For 7 sheets that contain tellurium, the effective electron mass, effective hole mass and energy above the bulk were calculated with PBE+D3(BJ) using VASP. The results are tabulated below.

| crystal | form | electron mass (mₑ) | hole mass (mₑ) | energy above the bulk (J/m²) |
|---|---|---|---|---|
| Bi3SbTe5Se | 2 layers | 0.10 | 0.28 | 0.44 |
| Ga2Sb4Te3Se6 | single layer | 0.42 | 0.53 | 0.42 |
| ZnSnTe2 | single layer | 0.32 | 0.19 | 0.38 |
| Bi2Sb2Te5Se | single layer | 0.10 | 0.25 | 0.45 |
| Bi2Sb4Te3Se6 | 2 layers | 0.10 | 0.34 | 0.41 |
| GaInTe2 | 2 layers | 0.25 | 1.09 | 0.32 |
| WMoTeSe3 | single layer | 0.54 | 0.60 | 0.57 |

In this table, knowing the effective electron mass of a crystal said little about its energy above the bulk.